# Calculated electron affinity, ionisation energy and minimum direct gap of films with (11-20) faces that contain selenium

The following values of electron affinity, ionisation energy and minimum direct gap were computed for 7 films with (11-20) faces that contain selenium. All calculations were performed with AM05 in SIESTA. The calculations were performed on structures previously relaxed with PBEsol.

```json
[
  {"crystal": "ZnCdSe2(11-20)", "crystal structure": "R3m", "film": "8.3 Å", "electron affinity (eV)": 3.9, "ionisation energy (eV)": 5.779, "minimum direct gap (eV)": 1.874},
  {"crystal": "GeSn4Te4Se(11-20)", "crystal structure": "R3m", "film": "6.5 Å", "electron affinity (eV)": 4.0, "ionisation energy (eV)": 4.418, "minimum direct gap (eV)": 0.532},
  {"crystal": "Ge2SnSe3(11-20)", "crystal structure": "P3m1", "film": "4.0 Å", "electron affinity (eV)": 3.7, "ionisation energy (eV)": 4.747, "minimum direct gap (eV)": 1.375},
  {"crystal": "Cd2Hg2Te3Se(11-20)", "crystal structure": "P3m1", "film": "4.5 Å", "electron affinity (eV)": 3.2, "ionisation energy (eV)": 5.383, "minimum direct gap (eV)": 2.154},
  {"crystal": "Zn5Te2Se2S(11-20)", "crystal structure": "R3m", "film": "6.1 Å", "electron affinity (eV)": 3.3, "ionisation energy (eV)": 5.373, "minimum direct gap (eV)": 2.192},
  {"crystal": "YInTeSe(11-20)", "crystal structure": "R3m", "film": "6.3 Å", "electron affinity (eV)": 3.0, "ionisation energy (eV)": 4.119, "minimum direct gap (eV)": 1.277},
  {"crystal": "Ge3TeSeS(11-20)", "crystal structure": "P3m1", "film": "5.9 Å", "electron affinity (eV)": 4.1, "ionisation energy (eV)": 4.742, "minimum direct gap (eV)": 0.831}
]
```

Crystals with a larger minimum direct gap are generally found to have a higher ionisation energy as well, although the trend is not followed in every case. The trend does not hold for Zn5Te2Se2S(11-20) and ZnCdSe2(11-20): although Zn5Te2Se2S(11-20) has the larger minimum direct gap of the two (2.192 eV against 1.874 eV), its ionisation energy of 5.373 eV is lower than the 5.779 eV of ZnCdSe2(11-20).